We begin with a table of 6 crystals of three elements and their maximum atomic spin moments. The values come from calculations with PBE+D3(BJ)+U, carried out in VASP. The crystal structures were relaxed beforehand with PBEsol, a different method from the one used for these values. The mean atomic mass in the table is not a result of the calculations. It follows directly from the formula.

| crystal | structure | max. spin moment of an atom (μB) | mean atomic mass (u) |
|---|---|---|---|
| LaCeCl6 | P-6 | 0.986 | 61 |
| EuZn2P2 | P-3m1 | 6.704 | 69 |
| Nd2SeO2 | P-3m1 | 2.840 | 80 |
| EuZn2As2 | P-3m1 | 6.719 | 87 |
| Nd2TeS2 | P-3m1 | 2.852 | 96 |
| EuIn2As2 | P6_3/mmc | 6.730 | 106 |

The maximum atomic spin moment ranges from 0.986 μB for LaCeCl6 to 6.730 μB for EuIn2As2. If we compare the mean atomic mass with the maximum atomic spin moment, we see a general tendency for a higher mean atomic mass to come with a larger maximum atomic spin moment. An exception is Nd2SeO2. Its mean atomic mass (80 u) is higher than that of EuZn2P2 (69 u), while its maximum atomic spin moment (2.840 μB) is smaller than that of EuZn2P2 (6.704 μB). The mean maximum atomic spin moment is 6.718 μB for the 3 crystals that contain europium, and 2.226 μB for those that do not.